**Lattice parameter a and formation energy of crystals of space group Pmmm that contain titanium**

Here are 20 crystals of space group Pmmm that contain titanium. The columns show lattice parameter a and formation energy. These are calculated values. The method is PET-MAD-S 1.6, and the program is UPET. Not all of these crystals may be possible to make. Calculations of this kind cannot tell. Some are known only on paper.

\begin{tabular}{lrr}
\hline
crystal & a (Å) & formation energy (eV/atom) \\
\hline
HfTi7Si8 & 3.635 & -0.5181 \\
ZrTi7Si8 & 3.652 & -0.5271 \\
ZrTi3Si2Ge2 & 3.716 & -0.4961 \\
TiVSi2 & 3.478 & -0.4097 \\
TiNbSi2 & 3.551 & -0.4268 \\
HfTi3Si4 & 3.670 & -0.4981 \\
TiVGe2 & 3.562 & -0.2667 \\
Ti2SiGe & 3.640 & -0.5066 \\
Ti3NbSi2Ge2 & 3.620 & -0.4335 \\
Zr2TiVSi4 & 3.740 & -0.4071 \\
Ti3TaSi4 & 3.563 & -0.4544 \\
HfTi3Ge4 & 3.726 & -0.4639 \\
HfTi2TaSi4 & 3.623 & -0.4117 \\
Ti2TaNbRu4 & 3.120 & -0.5931 \\
Ti3NbSi4 & 3.571 & -0.4807 \\
TiTa3C4 & 3.132 & -0.8471 \\
Ti2Ta2Si3Ge & 3.564 & -0.3497 \\
Ti3VSi4 & 3.545 & -0.4686 \\
TiNbV2Si4 & 3.471 & -0.3367 \\
HfTi3 & 3.070 & 0.0952 \\
\hline
\end{tabular}

In this set, the lattice parameter a does not follow the formation energy in any clear way. Here the lattice parameter a goes up and down: Ti3VSi4 3.545 Å, Ti3NbSi4 3.571 Å, Ti3TaSi4 3.563 Å. The only change is one element, going down its group. Split the table into two groups. The 15 crystals that contain silicon have a mean lattice parameter a of 3.603 Å. The rest average 3.322 Å.